Computed density and volume per atom of crystals that contain silicon

The table below collects the density and volume per atom of 7 crystals that contain silicon, all of which were calculated at the r2SCAN level with the unnamed plane-wave code.

```
crystal	structure	density (g/cm³)	volume per atom (Å³)
La2Ti3AuSi4	P-4m2	6.15	19.723
LaZnNiSi	Cmmm	6.41	18.852
TiAlSi	Amm2	3.81	14.963
MgCo6Si6	P6/mmm	6.01	11.614
OsSi	CsCl type	14.33	12.650
NiIrSi2	Pmm2	10.22	12.473
ZrTi3Si4	Pmmm	4.71	15.289
```

Knowing the volume per atom of a crystal in this set says little about its density, since the two vary without any evident pattern. Throughout, density is obtained as the mean atomic mass over the volume per atom, where a mass in u divided by a volume in Å³ is converted to g/cm³ by the factor 1.6605. A mean density of 4.89 g/cm³ is found for the 3 crystals that contain titanium, whereas the others reach an average of 9.24 g/cm³.